**Crystals of space group R-3m: effective hole mass and transverse speed of sound**

The table lists the effective hole mass and transverse speed of sound of 10 crystals of space group R-3m. All values were calculated with HSE06 in the unnamed code.

<table>
<tr><th>crystal</th><th>hole mass (mₑ)</th><th>transverse speed of sound (km/s)</th></tr>
<tr><td>Ca2AuBrO2</td><td>0.839</td><td>2.1</td></tr>
<tr><td>ScAuO2</td><td>0.393</td><td>2.4</td></tr>
<tr><td>CuBiO2</td><td>1.313</td><td>1.8</td></tr>
<tr><td>KInSe2</td><td>0.540</td><td>2.1</td></tr>
<tr><td>Al4GaN5</td><td>0.953</td><td>6.7</td></tr>
<tr><td>LuSiO</td><td>0.618</td><td>3.1</td></tr>
<tr><td>ScSiO</td><td>0.801</td><td>4.7</td></tr>
<tr><td>Sc4GaN5</td><td>0.639</td><td>5.4</td></tr>
<tr><td>MgSn3C4N8</td><td>0.535</td><td>2.6</td></tr>
<tr><td>InCuO2</td><td>2.416</td><td>2.5</td></tr>
</table>

No clear link between the effective hole mass and the transverse speed of sound appears in this table. Al4GaN5 has the highest transverse speed of sound in the table, at 6.7 km/s. CuBiO2 has the lowest, at 1.8 km/s.